Band gap, density and mean nearest-neighbour distance of crystals of space group I-42m that contain selenium

Table 1 lists the band gap, density and mean nearest-neighbour distance of 10 crystals of space group I-42m that contain selenium. I calculated all values with r2SCAN in VASP.

```
crystal,band gap (eV),density (g/cm³),mean nearest-neighbour distance (Å)
AlCd2AgSe4,1.292,5.25,2.4952
Zn2GaAgSe4,1.254,5.45,2.4541
GaIn3Se4,0.180,5.56,2.6757
Al4SeCN2,0.857,3.59,1.9958
BeAg2SnSe4,0.159,5.59,2.4007
Zn2InAgSe4,0.941,5.50,2.5080
HfSn3Se8,0.000,6.26,2.6244
TaCu3Se4,0.563,6.54,2.4152
Zn2AlAgSe4,1.659,5.11,2.4406
BaAg2GeSe4,0.360,5.72,2.5767
```

The calculated band gap is smallest for HfSn3Se8, with 0.000 eV, and largest for Zn2AlAgSe4, with 1.659 eV. As a rule, though not without exception, a crystal with a higher density has a smaller band gap here.

The trend breaks down for TaCu3Se4 relative to BeAg2SnSe4. Its density is higher, at 6.54 g/cm³ against 5.59 g/cm³, but its band gap is larger, at 0.563 eV against 0.159 eV. The comparison of AlCd2AgSe4 with Al4SeCN2 runs against the tendency too: the density is higher for AlCd2AgSe4 (5.25 g/cm³) than for Al4SeCN2 (3.59 g/cm³), but the band gap of AlCd2AgSe4 (1.292 eV) is larger than the 0.857 eV I calculate for Al4SeCN2.